We report the degree of spin polarisation near the Fermi level, net spin moment per atom, density of states near the Fermi level and Fermi velocity of 10 crystals that contain gold. All values were computed with PBE in VASP.

| crystal | degree of spin polarisation (%) | net moment per atom (μB) | DOS within 0.2 eV of the Fermi level (states/eV per atom) | mean Fermi velocity (×10⁵ m/s) |
|---|---|---|---|---|
| ZrMnInAu (P4mm) | 46.1 | 0.718 | 0.77 | 3.375 |
| TiAu3 (I4/mmm) | 8.2 | 0.077 | 0.76 | 3.513 |
| FeAuSe2 (R3m) | 43.7 | 0.942 | 1.09 | 2.158 |
| MnAuSb (half-Heusler) | 35.4 | 1.537 | 0.48 | 4.462 |
| Ni3Au (Fm-3m) | 66.1 | 0.370 | 1.38 | 2.189 |
| Fe2NiAu (P2/m) | 62.5 | 1.525 | 0.87 | 3.364 |
| Ni2AgAu (C2/m) | 62.5 | 0.201 | 1.17 | 2.799 |
| NiAgAuPd (Cm) | 59.6 | 0.121 | 0.99 | 2.734 |
| MnAlAu2 (Heusler) | 28.2 | 0.975 | 0.41 | 7.930 |
| MnFe2Au (Pmm2) | 46.6 | 2.204 | 0.88 | 2.807 |

The degree of spin polarisation near the Fermi level spans from 8.2 % for TiAu3 to 66.1 % for Ni3Au. We observe a positive trend between the degree of spin polarisation near the Fermi level and the density of states near the Fermi level. Exceptions may occur.

Fe2NiAu and FeAuSe2 run against this trend. Fe2NiAu has the higher degree of spin polarisation near the Fermi level (62.5 % against 43.7 %). Yet its density of states near the Fermi level is lower (0.87 states/eV per atom against 1.09 states/eV per atom). We separate the 4 crystals that contain nickel from the rest. Their mean degree of spin polarisation near the Fermi level is 62.7 %, against 34.7 % for the others.